## Outward shift of the neighbours and maximum shift of a host atom of point defects in crystals that contain oxygen

The table lists the outward shift of the neighbours and maximum shift of a host atom of 8 point defects in crystals that contain oxygen. All values were calculated with MACE-MPA-0 in MACE.

| crystal | crystal structure | defect | mean outward shift of neighbours (Å) | max. shift of a host atom (Å) |
|---|---|---|---|---|
| GaBO3 | R-3c | Ga vacancy, cell of 39 atoms | 0.13 | 0.2 |
| Si3GeO8 | P-4 | O vacancy (next to 1 Ge and 1 Si), cell of 23 atoms | -0.33 | 0.8 |
| Al2GaInO6 | R3 | Al-on-In antisite, cell of 40 atoms | -0.17 | 0.2 |
| MgZn4CdO6 | Pmm2 | O vacancy (next to 1 Cd and 3 Zn), cell of 23 atoms | -0.18 | 0.5 |
| ZnGa4CdO8 | F-43m | Zn-on-Ga antisite, cell of 28 atoms | 0.08 | 0.1 |
| ZrTi3O8 | P2 | O vacancy (site 1 of 4), cell of 23 atoms | 0.10 | 0.2 |
| TiAlO3 | R3c | O vacancy, cell of 39 atoms | -0.19 | 0.3 |
| In4AsPO10 | P1 | O vacancy (site 6 of 10), cell of 31 atoms | -0.20 | 0.4 |

A larger outward shift of the neighbours usually goes with a smaller maximum shift of a host atom here. This is a tendency, not a strict rule. The Ga vacancy in GaBO3 has a larger outward shift of the neighbours than the Zn-on-Ga antisite in ZnGa4CdO8, at 0.13 Å against 0.08 Å. Yet its maximum shift of a host atom is larger, at 0.2 Å against 0.1 Å. Of all entries, the Ga vacancy in GaBO3 shows the largest outward shift of the neighbours (0.13 Å). The smallest outward shift of the neighbours belongs to the O vacancy in Si3GeO8 (-0.33 Å).